## Results for crystals of space group Cm that contain sulfur: band gaps

I've put the band gaps of 6 crystals of space group Cm that contain sulfur into the table below. The figures come from r2SCAN+D3(BJ) calculations run in GPAW 26.7.0. The mean atomic mass follows from the formula alone and needs no calculation of this kind.

\begin{tabular}{lrr}
\hline
crystal & band gap (eV) & mean atomic mass (u) \\
\hline
W2SeS3 & 1.099 & 90.47 \\
TaNbS4 & 0.000 & 67.02 \\
WMo3Se7S & 0.990 & 88.05 \\
W2MoSeS5 & 1.091 & 78.10 \\
GaIn5Se4S2 & 0.937 & 85.32 \\
NbSnSe2S2 & 0.000 & 72.28 \\
\hline
\end{tabular}

If you take the 3 crystals that contain tungsten, their mean band gap comes to 1.060 eV, against 0.312 eV for the remainder. Broadly, the higher the mean atomic mass, the larger the band gap, though the rule is not strict. WMo3Se7S has a higher mean atomic mass than W2MoSeS5 (88.05 u against 78.10 u), but its band gap, 0.990 eV, is smaller than that of W2MoSeS5, 1.091 eV.